The values in the following table, the degree of spin polarisation near the Fermi level and net spin moment per atom of 6 crystals that contain sulfur, were obtained from WC calculations in GPAW. All structures had been relaxed with PBEsol before the properties were calculated with a different method. The mean atomic mass listed here follows from the formula and is not an outcome of the calculations.

| crystal | degree of spin polarisation (%) | mean atomic mass (u) | net moment per atom (μB) |
|---|---|---|---|
| Ba2CeMoS6 (P4/mmm) | 27.88 | 70.31 | 0.13 |
| CoCu2SnS4 (I-42m) | 46.56 | 54.12 | 0.31 |
| FeCu2SnS4 (I-42m) | 47.85 | 53.74 | 0.46 |
| MnCu2SnS4 (I-42m) | 26.85 | 53.62 | 0.59 |
| MnCoS (half-Heusler) | 98.96 | 48.64 | 1.33 |
| LiFeS2 (I4_1/amd) | 66.05 | 31.73 | 0.62 |

The mean atomic mass and the net spin moment per atom largely run against each other: a higher mean atomic mass usually comes with a smaller net spin moment per atom. One exception is MnCoS, which has a higher mean atomic mass than LiFeS2 (48.64 u against 31.73 u) but a larger net spin moment per atom (1.33 μB against 0.62 μB). At 1.33 μB, the net spin moment per atom of MnCoS is the largest in the table. At the other end stands Ba2CeMoS6, whose net spin moment per atom of 0.13 μB is the smallest.